## Computed lattice parameter c, effective electron mass, maximum zone-centre phonon frequency without LO shift and formation energy for crystals of space group Pbcn that contain oxygen

So we have 6 crystals of space group Pbcn that contain oxygen. For each, the table shows the lattice parameter c, effective electron mass, maximum zone-centre phonon frequency without LO shift and formation energy, calculated with PBEsol. The code was VASP.

```
crystal  c (Å)  electron mass (mₑ)  max. phonon at Γ, no LO shift (cm⁻¹)  formation energy (eV/atom)
SnO2      5.25                0.17                                713.32                     -1.7617
HfO2      5.19                0.95                                784.84                     -3.6464
Al2O3     4.95                0.36                                790.89                     -3.0632
TiO2      4.89                1.94                                804.25                     -3.1515
GeO2      4.79                0.22                                784.39                     -1.7564
SiO2      4.50                0.41                                903.32                     -2.7709
```

The maximum zone-centre phonon frequency without LO shift runs from 713.32 cm⁻¹ for SnO2 up to 903.32 cm⁻¹ for SiO2. Put the effective electron mass next to the maximum zone-centre phonon frequency without LO shift. Mostly, when one goes up, so does the other. But look at HfO2 and Al2O3. HfO2 has the larger effective electron mass, 0.95 mₑ against 0.36 mₑ. Yet its maximum zone-centre phonon frequency without LO shift is lower: 784.84 cm⁻¹ against 790.89 cm⁻¹.